For this table I ran the unnamed code with r2SCAN on 17 point defects in crystals that contain germanium and took their maximum gap near the Fermi level and substitution energy from the output.

```
crystal      crystal structure                             defect  max. gap near the Fermi level (eV)  substitution energy (eV)
Hf3Ge3N8                  Imm2          C-doped, cell of 28 atoms                                 0.6                      3.36
Ca3GeO                    Imma         Sb-doped, cell of 30 atoms                                 0.4                     -0.54
ZnAg2GeSe4                 I-4         Ga-doped, cell of 40 atoms                                 0.7                     -0.46
CuIrGeS4                  Imma         Si-doped, cell of 28 atoms                                 0.9                     -0.86
MgGeAs2                  I-42d         Se-doped, cell of 32 atoms                                 0.6                      1.99
ZnCu2GeTe4                 I-4         Cd-doped, cell of 32 atoms                                 0.3                      0.18
GeSnO4                    P2/c          N-doped, cell of 24 atoms                                 2.2                      4.42
SiGeO4                    Cmmm          N-doped, cell of 24 atoms                                 2.3                      4.47
ZnGeO3                    Pnma         Cd-doped, cell of 40 atoms                                 2.6                      0.89
HfGeO4                  I4_1/a         Sc-doped, cell of 24 atoms                                 4.9                      3.03
MgGeN2                  Pna2_1         As-doped, cell of 32 atoms                                 2.4                      2.81
SiGe4SnN8                  I-4         Al-doped, cell of 28 atoms                                 2.1                     -1.47
MgGa2GeN4                  I-4         Sc-doped, cell of 40 atoms                                 2.5                     -1.88
GeSn2Se5S                    –  Bi-doped, sheet, cell of 27 atoms                                 0.8                      1.14
Ag2HgGeTe3S                 Cm         Br-doped, cell of 32 atoms                                 0.2                      0.18
CdGeP2                   I-42d         Ni-doped, cell of 32 atoms                                 0.6                      1.28
CaHgGeSe3                  P-6         In-doped, cell of 36 atoms                                 0.8                     -0.64
```

- The substitution energy ranges from -1.88 eV for Sc-doped MgGa2GeN4 up to 4.47 eV for N-doped SiGeO4.
- In this table, substitution energy does not follow maximum gap near the Fermi level in any consistent direction.
- I averaged the substitution energy separately: 2.45 eV for the 5 crystals that contain oxygen, and 0.47 eV for the rest.

All defects here are neutral. I computed their energies with atoms exchanged with the pure elements.